Crystals of space group I-42d: density, lattice parameter c and minimum direct gap

The values in the table are computed ones: the density, lattice parameter c and minimum direct gap of 10 crystals of space group I-42d, from AM05 runs in SIESTA 5.4.2.

| crystal | density (g/cm³) | c (Å) | minimum direct gap (eV) |
|---|---|---|---|
| CuBiS2 | 5.75 | 11.44 | 0.44 |
| GaCuS2 | 4.38 | 10.58 | 1.02 |
| GeSe2 | 4.43 | 9.69 | 1.57 |
| ZnCl2 | 2.71 | 10.06 | 4.32 |
| CdSiAs2 | 4.99 | 11.04 | 0.62 |
| AgInTe2 | 5.83 | 12.91 | 0.16 |
| AlCuS2 | 3.48 | 10.51 | 1.98 |
| CuAsSe2 | 4.91 | 12.04 | 0.50 |
| ScCuS2 | 3.49 | 11.37 | 1.46 |
| MgSiP2 | 2.25 | 10.13 | 1.24 |

The largest minimum direct gap belongs to ZnCl2 (4.32 eV), the smallest minimum direct gap to AgInTe2 (0.16 eV). If you compare two crystals from the table, the one with the larger minimum direct gap usually has the smaller lattice parameter c. An example that breaks the trend is ScCuS2, which has a larger minimum direct gap than GaCuS2 (1.46 eV and 1.02 eV) but a lattice parameter c that is larger (11.37 Å and 10.58 Å).